### Formation energy and Young's modulus: results for crystals of three elements

This table holds formation energy and Young's modulus for 14 crystals of three elements. The calculations used PBEsol as implemented in VASP. The column with mean atomic mass needs no calculation. The formula fixes it.

<table>
<tr><th>crystal</th><th>structure</th><th>formation energy (eV/atom)</th><th>Young's modulus (GPa)</th><th>mean atomic mass (u)</th></tr>
<tr><td>ZrTa2B6</td><td>R-3m</td><td>−0.85</td><td>543.5</td><td>58</td></tr>
<tr><td>Si3SnO8</td><td>Pmmm</td><td>−2.39</td><td>386.6</td><td>28</td></tr>
<tr><td>Nb3AlRu2</td><td>P4/mmm</td><td>−0.20</td><td>198.0</td><td>85</td></tr>
<tr><td>TiNbSi2</td><td>Immm</td><td>−0.54</td><td>183.0</td><td>49</td></tr>
<tr><td>YTiO3</td><td>cubic perovskite</td><td>−3.12</td><td>173.3</td><td>37</td></tr>
<tr><td>ScGaN2</td><td>Cm</td><td>−1.09</td><td>164.3</td><td>36</td></tr>
<tr><td>LiLaSi</td><td>P6_3/mmc</td><td>−0.53</td><td>103.5</td><td>58</td></tr>
<tr><td>Y4InCu3</td><td>Im-3m</td><td>−0.25</td><td>96.9</td><td>83</td></tr>
<tr><td>Y2GaAg</td><td>P4/mmm</td><td>−0.50</td><td>89.3</td><td>89</td></tr>
<tr><td>CdPb2Se3</td><td>P-3m1</td><td>−0.51</td><td>63.1</td><td>127</td></tr>
<tr><td>In4Sb3P</td><td>Pmm2</td><td>−0.08</td><td>58.7</td><td>107</td></tr>
<tr><td>Hg2SeS</td><td>R3m</td><td>−0.18</td><td>40.8</td><td>128</td></tr>
<tr><td>CdHg2Se3</td><td>Cmc2_1</td><td>−0.31</td><td>38.5</td><td>125</td></tr>
<tr><td>Ag3PSe4</td><td>Pmn2_1</td><td>−0.07</td><td>33.7</td><td>84</td></tr>
</table>

Across the table, the Young's modulus ranges from 33.7 GPa for Ag3PSe4 to 543.5 GPa for ZrTa2B6. In most cases, the crystal with the higher mean atomic mass has the lower Young's modulus.

Not all crystals follow this. CdPb2Se3 has a higher mean atomic mass than Ag3PSe4, 127 u against 84 u. Its Young's modulus, 63.1 GPa, is still higher than the 33.7 GPa of Ag3PSe4. This also happens for ZrTa2B6 and ScGaN2. ZrTa2B6 has the higher mean atomic mass, 58 u compared with 36 u. Still, the Young's modulus of ZrTa2B6 is higher, 543.5 GPa compared with 164.3 GPa. Crystals that contain selenium (4 of them) average 44.0 GPa in Young's modulus, the rest 199.7 GPa.